## Results for density, volume per atom and maximum atomic spin moment of crystals of four elements

The density, volume per atom and maximum atomic spin moment of 14 crystals of four elements were calculated with r2SCAN by means of VASP 6.6.1. The values are reported in the table below.

```
crystal,structure,density (g/cm³),volume per atom (Å³),max. spin moment of an atom (μB)
Fe3Ni7PdPt,Pmmm,10.346,11.768,3.292
Fe2NiCu4Pt,Amm2,10.532,12.212,3.213
CoCu2SnS4,Fmm2,4.647,19.340,2.311
CaSc2FeO6,R-3,3.979,11.761,1.875
V2HgP4O14,P-1,4.182,12.296,1.839
AlCoAgRu,F-43m,8.721,14.036,1.716
Sr3Zr2RuO9,P4/mmm,5.602,13.643,1.573
Sr2RuSnO6,P4/mmm,6.330,12.881,1.460
Sr3Ti2RuO9,P4/mmm,5.541,12.059,1.421
HfTi2VS8,P2/m,4.159,19.352,1.402
Al7CoNi4Pt2,Pm,8.294,12.481,1.027
Hf2TiVO8,Imm2,7.163,11.277,0.985
Sr2NbRuO6,P4/mmm,6.064,12.739,0.916
Ti3Al2Ni2Cu3,Amm2,6.241,13.452,0.647
```

Of all entries, the maximum atomic spin moment of Fe3Ni7PdPt is the largest, with 3.292 μB. The maximum atomic spin moment of Ti3Al2Ni2Cu3 is the smallest, with 0.647 μB. For these crystals, knowledge of the maximum atomic spin moment gives no clear indication of the volume per atom.